Values: maximum gap near the Fermi level, defect formation energy, outward shift of the neighbours and maximum shift of a host atom of 15 point defects in crystals that contain oxygen, obtained from PBEsol calculations run in VASP.

| crystal | crystal structure | defect | max. gap near the Fermi level (eV) | defect formation energy (eV) | mean outward shift of neighbours (Å) | max. shift of a host atom (Å) |
|---|---|---|---|---|---|---|
| Ga2Cd3O6 | R3m | O vacancy (site 2 of 6), cell of 32 atoms | 0.521 | 1.7 | -0.295 | 0.30 |
| Na3Cu5O4 | Cm | Cu-on-Na antisite (10-fold site), cell of 24 atoms | 0.646 | 1.6 | -0.367 | 0.40 |
| Sc4S3O3 | R32 | O vacancy, cell of 29 atoms | 0.777 | 6.2 | 0.200 | 0.29 |
| GeSnO4 | Cmmm | Sn vacancy, cell of 23 atoms | 0.884 | 11.1 | 0.047 | 0.16 |
| MgAlInO4 | R3m | O vacancy (next to 3 Al), cell of 27 atoms | 1.109 | 6.3 | -0.013 | 0.07 |
| CdAs2O6 | P-31m | O vacancy, cell of 26 atoms | 1.328 | 3.7 | -0.060 | 0.15 |
| ZrTiPb2O6 | Pmm2 | Pb vacancy, cell of 29 atoms | 1.595 | 3.8 | 0.209 | 0.78 |
| Mg2TiGeO6 | R3 | Ge-on-Mg antisite (site 2 of 2), cell of 40 atoms | 1.964 | 4.6 | 0.083 | 0.12 |
| Zn2Al3InO8 | Cm | O vacancy (site 5 of 8), cell of 27 atoms | 2.081 | 4.3 | -0.086 | 0.27 |
| SnSiO4 | P-42_1m | Sn-on-Si antisite, cell of 24 atoms | 2.236 | 3.6 | 0.173 | 0.22 |
| AlInO3 | C2/m | In vacancy, cell of 29 atoms | 2.536 | 9.3 | 0.206 | 0.43 |
| Ta2O5 | C2/c | O vacancy (site 2 of 3), cell of 27 atoms | 2.611 | 2.3 | 0.044 | 0.14 |
| MgTi2CdO6 | R3 | Ti-on-Mg antisite, cell of 40 atoms | 2.901 | 0.8 | -0.072 | 0.09 |
| Li2TiSiO5 | P4/nmm | Li-on-Ti antisite, cell of 36 atoms | 3.014 | 10.6 | 0.262 | 0.27 |
| SiO2 | P6_322 | O vacancy (site 1 of 2), cell of 35 atoms | 5.331 | 0.8 | -0.315 | 0.63 |

The maximum gap near the Fermi level is largest for the O vacancy in SiO2, at 5.331 eV, and smallest for the O vacancy in Ga2Cd3O6, at 0.521 eV. The maximum gap near the Fermi level does not follow the outward shift of the neighbours in any clear way here. The 3 crystals that contain silicon have a mean maximum gap near the Fermi level of 3.527 eV, the others one of 1.579 eV. Neutral defects only, and atoms are exchanged with the pure elements.